The 11 crystals of four elements in the table come with their elastic constant C12, maximum zone-centre phonon frequency without LO shift and density. These are PET-OMat-S results from UPET 0.3.1.

```
crystal            C12 (GPa)  max. phonon at Γ, no LO shift (cm⁻¹)  density (g/cm³)
ZrNb4VN6 (P3m1)       186.31                                   551             7.59
Al3CoNiCu (P4mm)      123.18                                   353             5.91
Fe4CoNi2Pt (P4mm)     208.16                                   247            10.15
Y3Ti3Al2C2 (P4mm)      42.41                                   683             4.32
TiMn2SnO6 (R3)        131.26                                   622             5.18
AlGa4As2P3 (R3m)       41.18                                   409             4.15
Cu2PbAsP (P4mm)        33.46                                   237             6.89
Be2GaCo4Ge (R-3m)     135.16                                   393             7.92
Mg8Te3SeS4 (P3m1)      36.00                                   331             2.97
Ti6SiSnB (P-6)         81.62                                   554             5.18
KScFe2O4 (P4/mmm)     113.97                                   616             3.96
```

In this table, density and elastic constant C12 tend to rise together. The tendency does not hold for Cu2PbAsP compared with KScFe2O4. Cu2PbAsP has the higher density, 6.89 g/cm³ against 3.96 g/cm³. Its elastic constant C12 of 33.46 GPa is still lower than the 113.97 GPa of KScFe2O4.